**Values of net spin moments per atom in crystals that contain vanadium**

Calculated net spin moments per atom (method r2SCAN, code VASP) are tabulated for 10 crystals that contain vanadium. Geometries were taken from a prior relaxation with PBE+U. Unlike the other columns, the mean atomic mass does not come from the calculations but from the formula.

\begin{tabular}{lrrr}
\hline
crystal & structure & net moment per atom (μB) & mean atomic mass (u) \\
\hline
SrV2Ge2O8 & P-3c1 & 0.31 & 35.60 \\
Sr4VCr6O16 & Imm2 & 0.04 & 35.90 \\
VFe3P4O16 & Pm & 0.12 & 24.93 \\
KBa2V3O10 & P4/mmm & 0.00 & 39.16 \\
Ba5V4MoO15 & Cmmm & 0.24 & 49.05 \\
Ca2TaVO6 & P2\_1/m & 0.00 & 40.80 \\
K4V2O7 & C2/m & 0.00 & 28.48 \\
Na2VGe3O9 & P6\_3/m & 0.00 & 30.59 \\
Sr3LaVO6 & C2/c & 0.18 & 49.88 \\
Rb3VPdO4 & Cmcm & 0.00 & 53.08 \\
\hline
\end{tabular}

In this set, knowing the mean atomic mass gives no useful indication of the net spin moment per atom. SrV2Ge2O8 and Sr4VCr6O16 are close in mean atomic mass, at 35.60 u and 35.90 u, yet their net spin moment per atom differs markedly, 0.31 μB for SrV2Ge2O8 and 0.04 μB for Sr4VCr6O16. The mean net spin moment per atom is 0.18 μB for the 3 crystals that contain strontium and 0.05 μB for all others.